The table lists density of states near the Fermi level and density for 10 crystals of the Cu3Au type, all calculated with WC in Quantum ESPRESSO 7.5.

| crystal | DOS within 0.2 eV of the Fermi level (states/eV per atom) | density (g/cm³) |
|---|---|---|
| Ti3Au | 1.59 | 8.68 |
| TaPt3 | 1.27 | 20.49 |
| FeCo3 | 1.01 | 9.05 |
| YPb3 | 0.59 | 10.62 |
| YTl3 | 0.46 | 11.35 |
| LuIn3 | 0.41 | 9.27 |
| ScGa3 | 0.41 | 6.33 |
| Al3Ag | 0.34 | 4.76 |
| Li3Au | 0.33 | 5.91 |
| Al3Rh | 0.32 | 5.37 |

On the whole, crystals with a higher density also have a higher density of states near the Fermi level, though not without exception. Against the trend, YTl3 has a density of states near the Fermi level of 0.46 states/eV per atom, lower than the 1.59 states/eV per atom of Ti3Au, even though its density of 11.35 g/cm³ is higher than the 8.68 g/cm³ of Ti3Au. Ti3Au has the highest density of states near the Fermi level, at 1.59 states/eV per atom. Al3Rh has the lowest, at 0.32 states/eV per atom.